Take 10 point defects in crystals that contain silicon. Their gap between filled and empty levels and maximum atomic spin moment were worked out with WC in GPAW 26.7.0, and that is what the table shows. The geometries used here come from an earlier relaxation with PBE.

```
crystal    crystal structure                                                               defect  gap between filled and empty levels (eV)  max. spin moment of an atom (μB)
Si3Ge4Sn                 R3m                           Ge vacancy (site 8 of 8), cell of 47 atoms                                      0.00                              0.00
Si3Ge3N8                  C2                                            B-doped, cell of 28 atoms                                      0.00                              0.04
Hf3Si3N8                  R3                           N vacancy (next to 3 Si), cell of 27 atoms                                      0.00                              0.07
Si2GeO6                   C2                                           Al-doped, cell of 36 atoms                                      0.02                              0.12
HfSi2SnO8              I-4m2                                                              12.5% B                                      0.27                              0.13
SiGeN2O                 P2_1                                           Sb-doped, cell of 30 atoms                                      0.29                              0.18
Si3N4                 P6_3/m                                            C-doped, cell of 28 atoms                                      0.31                              0.24
SnSiO4                  P2_1                                            N-doped, cell of 24 atoms                                      0.90                              0.29
ZrSiO4                 I-4m2  Ta-doped, −3.6% biaxial strain in the (001) plane, cell of 30 atoms                                      0.00                              0.42
SiO2                P4_12_12                                         Si vacancy, cell of 23 atoms                                      0.70                              0.56
```

There is a tendency here: where the maximum atomic spin moment is larger, the gap between filled and empty levels is usually larger too. The tendency does not hold for every pair. Ta-doped ZrSiO4 has the larger maximum atomic spin moment (0.42 μB against 0.13 μB for HfSi2SnO8 with 12.5% B), yet its gap between filled and empty levels of 0.00 eV is smaller than that of HfSi2SnO8 with 12.5% B, at 0.27 eV. Of all the crystals here, the maximum atomic spin moment is largest for the Si vacancy in SiO2 (0.56 μB) and smallest for the Ge vacancy in Si3Ge4Sn (0.00 μB). Averaged over the 4 crystals that contain germanium, the maximum atomic spin moment is 0.08 μB. For the remaining ones it is 0.29 μB.